In this exercise we look at 7 crystals of space group Ima2. For each one, the volume per atom and minimum direct gap were calculated with PBEsol, using the unnamed code.

\begin{tabular}{lrr}
\hline
crystal & volume per atom (Å³) & minimum direct gap (eV) \\
\hline
GaBP2 & 15.601 & 0.51 \\
GaInP2 & 22.686 & 0.76 \\
Ba2In2O5 & 16.776 & 0.99 \\
Sr2In2O5 & 15.423 & 1.00 \\
Ca2In2O5 & 14.035 & 1.02 \\
GaAlP2 & 20.300 & 1.46 \\
SiO2 & 18.072 & 5.97 \\
\hline
\end{tabular}

Of all the crystals listed, GaInP2 has the largest volume per atom, 22.686 Å³, while Ca2In2O5 has the smallest, 14.035 Å³. In this set of crystals, knowing the volume per atom tells us little about the minimum direct gap. Splitting the table helps here. The 4 crystals that contain oxygen average 16.076 Å³ in volume per atom, while the rest average 19.529 Å³.